For 10 crystals of space group Pa-3 that contain tellurium, the table gives the density and lattice parameter a as calculated with rev-vdW-DF2. The calculations were run in VASP.

| crystal | density (g/cm³) | a (Å) |
|---|---|---|
| FeTe2 | 8.4 | 6.2531 |
| CoTe2 | 8.4 | 6.2817 |
| ReTe2 | 10.5 | 6.5374 |
| CrTe2 | 7.2 | 6.5794 |
| MnTe2 | 7.2 | 6.5991 |
| PdTe2 | 8.2 | 6.6522 |
| MoTe2 | 7.7 | 6.7248 |
| TiTe2 | 6.4 | 6.8121 |
| HfTe2 | 8.2 | 7.0701 |
| Te2C | 4.3 | 7.4612 |

There is a general tendency for the density to fall as the lattice parameter a rises, though not in every case. HfTe2 and CrTe2 go against this. The lattice parameter a of HfTe2 is larger (7.0701 Å against 6.5794 Å), but its density is higher than that of CrTe2 (8.2 g/cm³ against 7.2 g/cm³).

With lattice parameters a of 6.5374 Å and 6.5794 Å, ReTe2 and CrTe2 hardly differ in this respect. In density, though, they are clearly apart: 10.5 g/cm³ for ReTe2 and 7.2 g/cm³ for CrTe2. The smallest lattice parameter a belongs to FeTe2, at 6.2531 Å. The largest belongs to Te2C, at 7.4612 Å.